# Films that contain carbon and their calculated density of states near the Fermi level and surface energy

The table below collects the density of states near the Fermi level and surface energy of 13 films that contain carbon, all of which were calculated at the r2SCAN level with the unnamed plane-wave code.

```
crystal          crystal structure    film  DOS within 0.2 eV of the Fermi level (states/eV per atom)  surface energy (J/m²)
ScC(001)                 rock salt   4.6 Å                                                       1.18                    1.5
Mo2C(10-10)                  P-31m   9.0 Å                                                       0.78                    3.2
TiNbC(11-20)                  P3m1   7.6 Å                                                       0.72                    2.9
Hf6Al2CN(110)                 C2/m  12.7 Å                                                       0.67                    2.4
Ti2Mo2CN(100)                I-4m2   8.5 Å                                                       0.66                    2.0
HfNb2VC4(11-20)                R3m   4.7 Å                                                       0.44                    3.4
MoSiC2(11-20)                 P3m1   4.6 Å                                                       0.44                    2.0
TiNbCN(11-20)                  R3m   6.1 Å                                                       0.44                    3.1
TaMoCN(11-20)                P-6m2  10.8 Å                                                       0.43                    1.4
TiTaCN(11-20)                  R3m   6.1 Å                                                       0.41                    3.2
TiTaNb2C4(110)                P4mm   4.4 Å                                                       0.36                    1.8
WMoSi2C4(11-20)               P3m1   6.2 Å                                                       0.28                    2.1
HfTaNbC3(110)                 I4mm   6.7 Å                                                       0.22                    1.6
```

Of the crystals in the table, ScC(001) has the highest density of states near the Fermi level, at 1.18 states/eV per atom, while HfTaNbC3(110) has the lowest, at 0.22 states/eV per atom. No consistent connection between the surface energy and the density of states near the Fermi level emerges from these data.